Below are 9 films with (100) faces that contain sulfur with their ionisation energy and band gap. All values are calculated: PBE, run in GPAW.

```
crystal          crystal structure                    film  ionisation energy (eV)  band gap (eV)
In2SeS2(100)                    C2                   4.9 Å                     6.0            0.8
CdHgS2(100)                 Pmn2_1                  12.7 Å                     5.8            1.1
KLi2PS4(100)                 I-42m                  16.3 Å                     5.8            2.4
BaZrS3(100)                   Pnma                  10.8 Å                     5.8            1.0
Zn4CdTe4S(100)                Imm2                   4.3 Å                     5.5            2.5
Cs2SeC2SN2(100)                  –  8 Å, Se at the surface                     5.3            3.8
Pb5Se4S(100)                  Immm                   4.4 Å                     4.8            1.5
K2S3(100)                   Cmc2_1                  11.0 Å                     4.7            1.4
Pb5SeS4(100)                  C2/m                  18.5 Å                     4.6            0.6
```

The ionisation energy is highest for In2SeS2(100), with 6.0 eV, and lowest for Pb5SeS4(100), with 4.6 eV. In this table the ionisation energy does not follow the band gap in any clear way.